Minimum direct gaps across a set of crystals of space group P3m1

For 7 crystals of space group P3m1, the table gives minimum direct gaps as calculated with rVV10 in VASP 6.6.1. The crystal structures were relaxed beforehand with another method, PBEsol. Mean atomic masses are taken from the formula and are not results of the calculations.

| crystal | mean atomic mass (u) | minimum direct gap (eV) |
|---|---|---|
| TiSi2C3 | 23 | 1.262 |
| Si2GeC3 | 27 | 3.267 |
| YAlInN3 | 45 | 2.006 |
| YScGaN3 | 41 | 1.816 |
| HfSi2C3 | 45 | 1.102 |
| Si2SnC3 | 35 | 2.600 |
| Si11Ge | 32 | 1.372 |

Across the table, the minimum direct gap and the mean atomic mass vary without a clear connection. At the top of the range, Si2GeC3 reaches a minimum direct gap of 3.267 eV. At the bottom stands HfSi2C3 with 1.102 eV.